**Band gaps for a set of crystals of two elements**

In this exercise we work with 9 crystals of two elements, whose band gaps were computed at the GLLB-SC level in GPAW. Structural relaxation was not part of these runs: it had been done before with r2SCAN+rVV10. Mean atomic masses need no calculation of this kind, since they follow from the formula.

| crystal | structure | mean atomic mass (u) | band gap (eV) |
|---|---|---|---|
| SnO | Pbcm | 67.35 | 2.80 |
| MgC2 | rutile | 16.11 | 4.41 |
| MgI2 | CdI2 type | 92.70 | 5.99 |
| MoO3 | P2_1/m | 35.99 | 3.70 |
| AlN | P-6m2 | 20.49 | 3.78 |
| PbI2 | CdI2 type | 153.67 | 3.74 |
| CO2 | rutile | 14.67 | 11.10 |
| PbO | P4/nmm | 111.60 | 2.53 |
| BeC2 | rutile | 11.01 | 2.75 |

Comparing band gap with mean atomic mass row by row, no consistent pattern appears.